### Calculated mean nearest-neighbour distance and maximum atomic spin moment for films with (110) faces

Here we look at 18 films with (110) faces. Their mean nearest-neighbour distance and maximum atomic spin moment were calculated with PBEsol in GPAW and are given in the table.

<table>
<tr><th>crystal</th><th>crystal structure</th><th>film</th><th>mean nearest-neighbour distance (Å)</th><th>max. spin moment of an atom (μB)</th></tr>
<tr><td>Cs2NaFeF6(110)</td><td>Fm-3m</td><td>6.1 Å</td><td>2.1646</td><td>4.105</td></tr>
<tr><td>MnTe(110)</td><td>rock salt</td><td>5.9 Å</td><td>2.7246</td><td>3.949</td></tr>
<tr><td>MnNi2Sb(110)</td><td>Heusler</td><td>4.2 Å</td><td>2.4871</td><td>3.683</td></tr>
<tr><td>MnNi2Sn(110)</td><td>Heusler</td><td>8.4 Å</td><td>2.5063</td><td>3.679</td></tr>
<tr><td>MnZn(110)</td><td>CsCl type</td><td>8.3 Å</td><td>2.5593</td><td>3.228</td></tr>
<tr><td>FeRh2(110)</td><td>–</td><td>8 Å, Fe at the surface</td><td>2.5003</td><td>2.978</td></tr>
<tr><td>FeNi2Pt(110)</td><td>Pmmm</td><td>6.3 Å</td><td>2.4892</td><td>2.964</td></tr>
<tr><td>FeCo(110)</td><td>CsCl type</td><td>7.9 Å</td><td>2.3896</td><td>2.839</td></tr>
<tr><td>FeNi(110)</td><td>P4/mmm</td><td>3.5 Å</td><td>2.4012</td><td>2.806</td></tr>
<tr><td>MnAl2Fe(110)</td><td>P4/mmm</td><td>6.1 Å</td><td>2.4720</td><td>2.798</td></tr>
<tr><td>FeNiB(110)</td><td>Fmmm</td><td>5.3 Å</td><td>2.0425</td><td>2.714</td></tr>
<tr><td>GaFe3(110)</td><td>Fm-3m</td><td>8.0 Å</td><td>2.4296</td><td>2.480</td></tr>
<tr><td>VAu4(110)</td><td>I4/m</td><td>9.0 Å</td><td>2.7606</td><td>1.917</td></tr>
<tr><td>MnAlFe2(110)</td><td>Heusler</td><td>6.0 Å</td><td>2.3947</td><td>1.709</td></tr>
<tr><td>TiFeSb(110)</td><td>half-Heusler</td><td>6.2 Å</td><td>2.4371</td><td>1.570</td></tr>
<tr><td>NiCu(110)</td><td>P4/mmm</td><td>7.0 Å</td><td>2.4287</td><td>0.737</td></tr>
<tr><td>TiCo(110)</td><td>CsCl type</td><td>12.5 Å</td><td>2.4865</td><td>0.732</td></tr>
<tr><td>LaCeMg2(110)</td><td>Heusler</td><td>5.4 Å</td><td>3.1673</td><td>0.624</td></tr>
</table>

The maximum atomic spin moment spans from 0.624 μB for LaCeMg2(110) to 4.105 μB for Cs2NaFeF6(110). For these crystals, the mean nearest-neighbour distance and the maximum atomic spin moment seem to vary independently of each other.